This table gives 9 crystals that contain silicon with their mean nearest-neighbour distance, effective electron mass and minimum direct gap, calculated in VASP with r2SCAN.

| crystal | structure | mean nearest-neighbour distance (Å) | electron mass (mₑ) | minimum direct gap (eV) |
|---|---|---|---|---|
| SiO2 | Pccn | 1.61 | 0.52 | 6.3 |
| HfSiO4 | P-6m2 | 1.69 | 0.65 | 5.3 |
| MgSiSnO5 | Amm2 | 1.86 | 0.38 | 3.2 |
| Si7SnC8 | Pm | 1.89 | 0.35 | 2.0 |
| Zr2HfSiO8 | C222 | 1.91 | 0.94 | 3.9 |
| KSiAsO | R3m | 2.03 | 0.40 | 0.9 |
| MgSiP2 | I-42d | 2.32 | 0.35 | 1.6 |
| Si14GeSn | P-4m2 | 2.37 | 0.27 | 0.5 |
| Si5Ge6Sn | Cm | 2.41 | 0.28 | 0.5 |

Si5Ge6Sn has the largest mean nearest-neighbour distance at 2.41 Å. SiO2 has the smallest mean nearest-neighbour distance at 1.61 Å. On the whole, minimum direct gap runs against mean nearest-neighbour distance: the larger the mean nearest-neighbour distance, the smaller the minimum direct gap, with exceptions. One exception: the mean nearest-neighbour distance of Zr2HfSiO8 is larger than that of MgSiSnO5, 1.91 Å against 1.86 Å, yet its minimum direct gap, 3.9 eV, is larger than 3.2 eV.